### Computed work function and density of states near the Fermi level across films with (110) faces

For 12 films with (110) faces, the work function and density of states near the Fermi level were calculated in VASP at the PW91 level and are listed below. Structures used here had been relaxed beforehand with PBEsol.

\begin{tabular}{lrrrr}
\hline
crystal & crystal structure & film & work function (eV) & DOS within 0.2 eV of the Fermi level (states/eV per atom) \\
\hline
MgTi(110) & CsCl type & 11.8 Å & 4.02 & 1.51 \\
ScAg(110) & CsCl type & 12.0 Å & 3.61 & 1.01 \\
GaFe3(110) & Fm-3m & 8.0 Å & 4.72 & 0.92 \\
Nb2GaRh(110) & Pmmm & 11.6 Å & 4.69 & 0.73 \\
WSiGe(110) & I4mm & 6.9 Å & 4.34 & 0.62 \\
Li2InPd(110) & F-43m & 6.7 Å & 3.76 & 0.52 \\
CoSi2(110) & fluorite & 11.3 Å & 4.91 & 0.46 \\
Al6Rh5Ru5Ge4(110) & – & 10 Å, Ge at the surface & 4.82 & 0.46 \\
ZrHfN2(110) & P4/mmm & 6.8 Å & 2.23 & 0.37 \\
BaGe2(110) & I4\_1/amd & 6.7 Å & 3.16 & 0.32 \\
Ni2SiGe(110) & Pmm2 & 9.0 Å & 4.69 & 0.29 \\
ZrHfC2(110) & P4/mmm & 11.6 Å & 4.15 & 0.17 \\
\hline
\end{tabular}

Density of states near the Fermi level ranges from 0.17 states/eV per atom for ZrHfC2(110) up to 1.51 states/eV per atom for MgTi(110). Work function and density of states near the Fermi level do not appear to be related in any clear way here. For GaFe3(110) and Ni2SiGe(110), work function is almost identical at 4.72 eV and 4.69 eV, whereas density of states near the Fermi level differs clearly, at 0.92 states/eV per atom and 0.29 states/eV per atom.